Calculated values of density, Young's modulus and bulk modulus are reported here for 18 crystals that contain gallium. They were obtained with SevenNet at the SevenNet-0 level.

| crystal | density (g/cm³) | Young's modulus (GPa) | bulk modulus (GPa) |
|---|---|---|---|
| Sc2GaInN4 (Cmmm) | 5.9 | 260 | 204.1 |
| AlGa3In2N6 (P3m1) | 5.9 | 185 | 162.3 |
| Sc3GaInN5 (R3m) | 5.7 | 182 | 187.8 |
| AlGa2InO6 (Cm) | 5.5 | 152 | 145.1 |
| La2ScGaO6 (P-6m2) | 5.5 | 127 | 141.3 |
| Al2Ga4As3P3 (P-4m2) | 4.1 | 83 | 72.5 |
| Al3GaB2As6 (P31m) | 4.3 | 83 | 73.7 |
| Li3AlGa2S5O (Cm) | 3.2 | 71 | 54.5 |
| ScAlGaInS6 (R3) | 3.7 | 67 | 76.9 |
| AlGa2P3O12 (C2) | 3.0 | 66 | 33.0 |
| AlGaIn2S6 (Cm) | 3.9 | 55 | 54.4 |
| GaInAsN (I2_12_12_1) | 5.8 | 50 | 62.1 |
| Al2Ga3Sb4As (Imm2) | 4.8 | 49 | 47.2 |
| Al3GaH12 (R-3m) | 1.4 | 49 | 26.0 |
| Al2Ga3Sb4As (Cm) | 4.8 | 48 | 46.5 |
| Ga5SbP2N2 (R3m) | 4.9 | 43 | 60.5 |
| AlGaInSb3 (P1) | 5.7 | 36 | 35.2 |
| GaInSe3 (P6_3/mmc) | 5.4 | 34 | 53.5 |

As a rule, though not in every case, the bulk modulus is higher for crystals whose Young's modulus is higher. AlGa2P3O12 and Ga5SbP2N2 provide a counterexample. The Young's modulus of AlGa2P3O12 is higher (66 GPa against 43 GPa), but the bulk modulus of AlGa2P3O12 is lower (33.0 GPa against 60.5 GPa). Sc2GaInN4 shows the highest Young's modulus of all entries, 260 GPa. At the other end of the range lies GaInSe3, with 34 GPa.